**Minimum direct gaps of crystals of two elements from calculation**

We calculated the minimum direct gaps of 7 crystals of two elements with MS2 in GPAW 26.7.0, and the table collects the results. Before these calculations, the crystal structures had been relaxed with r2SCAN. The mean atomic mass was obtained from the chemical formula rather than from the calculations.

| crystal | structure | mean atomic mass (u) | minimum direct gap (eV) |
|---|---|---|---|
| NaCl | rock salt | 29.22 | 5.95 |
| RuTe2 | Pa-3 | 118.76 | 0.41 |
| Nb2O5 | C2/m | 37.97 | 3.02 |
| Si7Ge | P3m1 | 33.65 | 1.48 |
| SiC | P6_3mc | 20.05 | 3.69 |
| SiGe | R-3m | 50.36 | 0.98 |
| SnO2 | fluorite | 50.24 | 1.86 |

The largest minimum direct gap belongs to NaCl, at 5.95 eV. The smallest belongs to RuTe2, at 0.41 eV. The minimum direct gap and the mean atomic mass tend to move in opposite directions: a larger minimum direct gap usually means a lower mean atomic mass. NaCl and SiC go against this tendency: NaCl has the larger minimum direct gap (5.95 eV against 3.69 eV), yet its mean atomic mass, 29.22 u, is higher than that of SiC, 20.05 u.